Listed here are 7 crystals of three elements with their shear modulus, mean nearest-neighbour distance, band gap and elastic constant C12. These are calculated values, obtained with MS2 in VASP, not measurements.

```
crystal         structure  shear modulus (GPa)  mean nearest-neighbour distance (Å)  band gap (eV)  C12 (GPa)
CsPbCl3  cubic perovskite                10.35                                 3.07          2.219          9
CsCdCl3  cubic perovskite                16.19                                 2.85          2.237         21
CsGeCl3  cubic perovskite                12.26                                 2.85          1.005         11
ZrPtSn       half-Heusler                72.07                                 2.75          1.014        109
CsSnCl3  cubic perovskite                10.38                                 3.01          0.839          9
ZrPdSn       half-Heusler                63.29                                 2.74          0.471         96
Ca3GeAs             Pm-3m                21.57                                 2.96          0.000         13
```

For the 4 crystals that contain chlorine, the mean elastic constant C12 comes to 12 GPa. The remaining crystals give a mean of 73 GPa. As a rule, crystals with a higher elastic constant C12 also have a higher shear modulus, though the tendency is not strict. One exception is CsCdCl3. Its elastic constant C12 is higher than that of Ca3GeAs (21 GPa against 13 GPa), yet its shear modulus is lower (16.19 GPa against 21.57 GPa).